Gap between filled and empty levels, substitution energy and distance to the site's neighbours of chromium-doped crystals: calculated values

For 10 chromium-doped crystals, I calculated the gap between filled and empty levels, substitution energy and distance to the site's neighbours with PBEsol in the unnamed plane-wave code. The results are in the table below.

| crystal | crystal structure | defect | gap between filled and empty levels (eV) | substitution energy (eV) | mean distance to neighbours (Å) |
|---|---|---|---|---|---|
| Ta2O5 | Cmmm | Cr-doped, cell of 28 atoms | 0.9 | 4.70 | 1.877 |
| Hf3N4 | I-43d | Cr-doped, cell of 28 atoms | 0.0 | 4.53 | 2.272 |
| ZrSiO4 | I4_1/amd | Cr-doped, cell of 48 atoms | 1.0 | 3.79 | 1.736 |
| MgO | rock salt | Cr-doped, cell of 54 atoms | 0.5 | 3.72 | 2.146 |
| ZnS | P6_3mc | Cr-doped, cell of 32 atoms | 0.0 | 1.67 | 2.339 |
| CdS | zinc blende | Cr-doped, cell of 32 atoms | 0.0 | 1.39 | 2.352 |
| Cu2ZnSnS4 | I-42m | Cr-doped, cell of 40 atoms | 0.0 | 1.29 | 2.316 |
| BiFeO3 | R3c | Cr-doped, cell of 40 atoms | 0.7 | -0.35 | 2.061 |
| InGaZnO4 | R3m | Cr-doped, cell of 28 atoms | 0.3 | -0.36 | 2.031 |
| GeNi2O4 | spinel | Cr-doped, cell of 28 atoms | 0.0 | -1.95 | 1.995 |

Taking separately the 6 crystals that contain oxygen, I find a mean gap between filled and empty levels of 0.6 eV, compared with 0.0 eV for the other crystals. There is a general tendency for the distance to the site's neighbours to be smaller where the gap between filled and empty levels is larger. This does not hold for Cr-doped MgO and Cr-doped GeNi2O4. The gap between filled and empty levels of Cr-doped MgO is larger, at 0.5 eV against 0.0 eV, but its distance to the site's neighbours is larger, at 2.146 Å against 1.995 Å. I have treated the defects as neutral, and the energies are stated relative to the pure elements, with which atoms are exchanged.